# The density, formation energy and volume per atom of crystals of space group Cm, as calculated

Here are 16 crystals of space group Cm with their density, formation energy and volume per atom, calculated with PBEsol using VASP 6.6.1. Only the mean atomic mass is not a result of the calculations, since it follows from the formula.

```
crystal       mean atomic mass (u)  density (g/cm³)  formation energy (eV/atom)  volume per atom (Å³)
Y2TiSiO7                      33.3              4.0                      −3.381                13.738
Sc2Zn2AlInO8                  35.0              4.9                      −2.422                11.907
SiGeO4                        27.5              2.5                      −2.271                18.602
Mg2ZnCdSe2S2                  56.1              4.9                      −0.897                19.012
Cs6ZnSnTe6                   124.8              4.4                      −0.846                47.358
Mg3Zn4Cd2Se9                  70.6              4.7                      −0.815                24.819
HfTiNbVSi8                    49.6              5.7                      −0.531                14.341
TaNb3V2C3                     66.4              8.6                      −0.519                12.749
Zn4Te2SeS                     78.5              5.4                      −0.519                24.313
WMo2Si5Ge                     65.4              8.0                      −0.479                13.572
NaLi3Ge8N12                   33.0              4.8                      −0.435                11.422
Al6GaSbAs6                    57.4              4.0                      −0.358                23.735
AlGa3InN5                     42.1              7.1                      −0.289                 9.889
ZnCdHg2Te4                   136.2              6.9                      −0.250                32.774
Al3GaInSb5                    87.4              4.8                      −0.099                30.157
Ga3B3Sb4As2                   73.2              5.8                       0.167                21.067
```

In terms of volume per atom, the range runs from 9.889 Å³ for AlGa3InN5 up to 47.358 Å³ for Cs6ZnSnTe6. Where the mean atomic mass is higher, the volume per atom tends to be larger too. TaNb3V2C3 doesn't follow this. Its mean atomic mass is higher than that of SiGeO4 (66.4 u against 27.5 u), yet its volume per atom, 12.749 Å³, is smaller than the 18.602 Å³ of SiGeO4. The 3 crystals that contain tellurium have a mean volume per atom of 34.815 Å³, and the others one of 17.308 Å³.